Below are the Young's modulus and volume per atom of 10 crystals of three elements, all calculated in UPET at the PET-OMAD-S level.

```
crystal   structure  Young's modulus (GPa)  volume per atom (Å³)
V4Si3Ge        Pmmm                  198.3                12.925
Ti3WSi4        Pmm2                  191.8                14.457
MoAsP        Cmc2_1                  241.8                15.458
Mg2AgAu      P4/mmm                   80.3                17.404
Li3BiSe4       Cmmm                   61.0                20.271
MgSc2S4      spinel                   60.7                21.149
Mg2CdS3       I-4m2                   46.8                23.239
CaGa2Se4        I-4                   35.2                25.438
In4SbAs3      P-43m                   63.9                29.794
KNa5Sb2        P3m1                   27.4                30.905
```

Crystals with a larger volume per atom mostly have a lower Young's modulus. Compare In4SbAs3 and MgSc2S4: the volume per atom is 29.794 Å³ against 21.149 Å³, so larger for In4SbAs3, but the Young's modulus of In4SbAs3, 63.9 GPa, is higher than the 60.7 GPa of MgSc2S4. At the extremes of Young's modulus stand MoAsP with 241.8 GPa and KNa5Sb2 with 27.4 GPa.